### Calculated values of bulk modulus, Poisson's ratio and volume per atom for a set of crystals that contain indium

The table below lists the bulk modulus, Poisson's ratio and volume per atom of 6 crystals that contain indium, all calculated with revPBE in SIESTA.

```
crystal            structure  bulk modulus (GPa)  Poisson's ratio  volume per atom (Å³)
InPt3             Cu3Au type              185.79           0.3493                16.957
In8CoCuPd2              P422               64.40           0.3457                21.199
ScInO3      cubic perovskite              118.41           0.3451                13.665
InAs             zinc blende               47.18           0.2783                30.817
InBN2                  P-4m2              191.77           0.2700                10.423
YIn2N3                 P-3m1              144.02           0.2617                13.964
```

The largest volume per atom in this set belongs to InAs (30.817 Å³). The smallest belongs to InBN2 (10.423 Å³). Crystals with a larger volume per atom tend to have a lower bulk modulus, though not in every case. An example that goes the other way: the volume per atom of InPt3 (16.957 Å³) is larger than that of ScInO3 (13.665 Å³), and still InPt3 has a higher bulk modulus, 185.79 GPa compared with 118.41 GPa.